A table of electron affinity, ionisation energy and band gap for films that contain magnesium

We calculated the electron affinity, ionisation energy and band gap of 10 films that contain magnesium with PBEsol. The calculations used GPAW 26.7.0. The table gives the results. The crystal structures were relaxed with PBE beforehand.

```
crystal          crystal structure    film  electron affinity (eV)  ionisation energy (eV)  band gap (eV)
MgZnF4(100)                   Cmmm   6.7 Å                    4.88                   9.187            4.3
MgGeP2(110)                  I-42d   8.2 Å                    4.43                   5.415            1.0
MgSe(110)                rock salt   9.7 Å                    4.32                   4.912            0.6
MgC2(001)                   I4/mmm   5.6 Å                    3.60                   6.878            3.3
Mg3TeSeS(11-20)               P3m1   8.6 Å                    3.59                   5.820            2.2
Mg4SiGe(11-20)                R-3m   9.0 Å                    3.45                   3.865            0.4
CaMgH4(100)                 P2_1/m  11.5 Å                    3.29                   5.719            2.4
MgTe(10-10)               wurtzite   4.0 Å                    2.96                   5.881            2.9
MgS(001)                 rock salt  13.1 Å                    2.88                   5.551            2.7
MgSiO3(0001)                   R-3  18.3 Å                    0.97                   5.182            4.2
```

A trend links the two properties. When the ionisation energy is higher, the band gap is usually larger as well. Compare Mg3TeSeS(11-20) with MgSiO3(0001). The ionisation energy of Mg3TeSeS(11-20) is higher, at 5.820 eV against 5.182 eV. But its band gap is smaller, at 2.2 eV against 4.2 eV. MgZnF4(100) has the largest band gap, 4.3 eV. Mg4SiGe(11-20) has the smallest band gap, 0.4 eV.